## Effective hole mass and elastic constant C44, computed for crystals of space group P6_3/mmc

Below you'll find the effective hole mass and elastic constant C44 of 7 crystals of space group P6_3/mmc. Everything was calculated in GPAW at the PBE+D3(BJ) level. Just to be clear, the mean atomic mass comes from the formula, not from the calculations.

| crystal | hole mass (mₑ) | mean atomic mass (u) | C44 (GPa) |
|---|---|---|---|
| GaS | 0.392 | 50.9 | 10 |
| MoS2 | 0.711 | 53.4 | 21 |
| InS | 0.260 | 73.4 | 10 |
| GaSe | 0.216 | 74.3 | 9 |
| WS2 | 0.630 | 82.7 | 22 |
| InSe | 0.129 | 96.9 | 9 |
| WSe2 | 0.821 | 113.9 | 24 |

Roughly speaking, crystals with a higher elastic constant C44 tend to have a larger effective hole mass too. It doesn't hold for WS2 compared with MoS2. Its elastic constant C44 is higher (22 GPa against 21 GPa), yet its effective hole mass, at 0.630 mₑ, is smaller than that of MoS2, at 0.711 mₑ.